The table below gives the density of states near the Fermi level and mean nearest-neighbour distance for 12 crystals that contain barium. All values were obtained from PBE calculations carried out in VASP 6.6.1.

| crystal | structure | DOS within 0.2 eV of the Fermi level (states/eV per atom) | mean nearest-neighbour distance (Å) |
|---|---|---|---|
| Ba3Cu3SiGe2 | R32 | 0.69 | 2.78 |
| BaZn2 | Imma | 0.67 | 2.89 |
| BaFeCoAs2 | I-4m2 | 0.56 | 2.54 |
| BaYCu2O5 | P4/mmm | 0.48 | 2.12 |
| Ba3SiGe2Sn3 | R32 | 0.48 | 3.03 |
| BaCu2As2 | C2/m | 0.45 | 2.66 |
| BaHfBiP | R3m | 0.43 | 2.90 |
| BaMgBi2Sb2 | Cm | 0.42 | 3.11 |
| BaSc2ZrS4 | C2/m | 0.40 | 2.61 |
| BaAu4Sb2 | R-3m | 0.26 | 2.89 |
| BaSrNb2O6 | P4/mmm | 0.25 | 2.21 |
| Ba2Ru2N3F3 | Fmm2 | 0.18 | 2.23 |

The mean nearest-neighbour distance and the density of states near the Fermi level vary largely independently of one another in the present data. The density of states near the Fermi level ranges from 0.18 states/eV per atom for Ba2Ru2N3F3 to 0.69 states/eV per atom for Ba3Cu3SiGe2. BaZn2 and BaHfBiP have nearly the same mean nearest-neighbour distance (2.89 Å and 2.90 Å) but clearly different values of the density of states near the Fermi level (0.67 states/eV per atom and 0.43 states/eV per atom).